The table below lists the mean nearest-neighbour distance, formation energy and density of states near the Fermi level of 17 crystals that contain titanium, calculated with PBEsol in the unnamed code. The mean atomic mass column is derived from the formula of each crystal, not calculated.

```
crystal            mean nearest-neighbour distance (Å)  formation energy (eV/atom)  mean atomic mass (u)  DOS within 0.2 eV of the Fermi level (states/eV per atom)
TiMo8 (I4/mmm)                                  2.6938                      -0.089                    91                                                      0.534
HfTiN (Cmmm)                                    2.1193                      -1.398                    80                                                      0.457
ZrTiCu (I4mm)                                   2.6992                      -0.119                    68                                                      0.597
HfTiN2 (P4/nmm)                                 2.0969                      -1.870                    64                                                      0.381
HfTiCN (R-3m)                                   2.1855                      -1.418                    63                                                      0.314
Zr2HfTiN4 (I-4m2)                               2.2037                      -1.879                    58                                                      0.360
Ti3PtSi4 (Amm2)                                 2.5609                      -0.615                    56                                                      0.623
Ti3Co2Cu (P4/mmm)                               2.5552                      -0.297                    54                                                      1.173
TiNbMo2N4 (P3m1)                                2.1389                      -1.013                    49                                                      0.442
TiWO5 (Amm2)                                    1.8769                      -2.488                    45                                                      0.084
Ti2Al5Ru (P4/mmm)                               2.7117                      -0.347                    41                                                      0.848
Ti3Al2MoN2 (P3m1)                               2.2426                      -1.063                    40                                                      0.432
TiAl6Mo (P4/mmm)                                2.6768                      -0.362                    38                                                      0.355
Ti3NbN4 (Pm-3m)                                 2.1282                      -1.732                    37                                                      0.421
ZrTi3N4 (P-6m2)                                 2.1395                      -1.789                    36                                                      0.325
TiSi2 (fluorite)                                2.5440                       0.091                    35                                                      1.079
Ti5C2N3 (P-6m2)                                 2.1448                      -1.019                    31                                                      0.814
```

The highest density of states near the Fermi level in the table belongs to Ti3Co2Cu, with 1.173 states/eV per atom. The lowest belongs to TiWO5, with 0.084 states/eV per atom. A higher density of states near the Fermi level mostly goes with a higher formation energy in this table.

Compare HfTiN and TiAl6Mo: the density of states near the Fermi level is 0.457 states/eV per atom for HfTiN and 0.355 states/eV per atom for TiAl6Mo, so HfTiN has the higher density of states near the Fermi level. Its formation energy, however, is lower: -1.398 eV/atom against -0.362 eV/atom. Zr2HfTiN4 and TiAl6Mo have nearly the same density of states near the Fermi level, 0.360 states/eV per atom and 0.355 states/eV per atom, but clearly different formation energies: -1.879 eV/atom and -0.362 eV/atom. The calculations leave open whether each of these crystals can be made. Some exist only on paper.